For 15 crystals of space group C2/m, the formation energy and mean nearest-neighbour distance were calculated with PBEsol, using VASP, and are collected in the following table.

| crystal | formation energy (eV/atom) | mean nearest-neighbour distance (Å) |
|---|---|---|
| Pb6Te3Se2S | -0.448 | 3.053 |
| BiSbSe3 | -0.003 | 2.696 |
| ZrNbW2C4 | -0.378 | 2.169 |
| ZrRuN2 | -0.939 | 2.136 |
| Zr4Hf2CN5 | -1.836 | 2.261 |
| La2Ta2O9 | -2.920 | 2.004 |
| Mg2Zn2SiSnO8 | -2.153 | 1.904 |
| CoNiSi4 | -0.559 | 2.293 |
| Mg4ZrHfO8 | -3.094 | 2.031 |
| YAg2PS4 | -0.644 | 2.558 |
| Ti5Se2S2 | -1.277 | 2.484 |
| Ni2Cu2Ru | 0.168 | 2.491 |
| LuYO3 | -3.609 | 2.220 |
| Pt2WSnS8 | -0.372 | 2.407 |
| WSn2O5 | -1.726 | 1.956 |

The mean nearest-neighbour distance and the formation energy broadly rise together: the crystals with a larger mean nearest-neighbour distance mostly have a higher formation energy. An exception is seen with Ti5Se2S2 and ZrNbW2C4: Ti5Se2S2 has the larger mean nearest-neighbour distance (2.484 Å against 2.169 Å), yet its formation energy (-1.277 eV/atom) is lower than that of ZrNbW2C4 (-0.378 eV/atom). The largest mean nearest-neighbour distance in the table is found for Pb6Te3Se2S (3.053 Å), and the smallest for Mg2Zn2SiSnO8 (1.904 Å).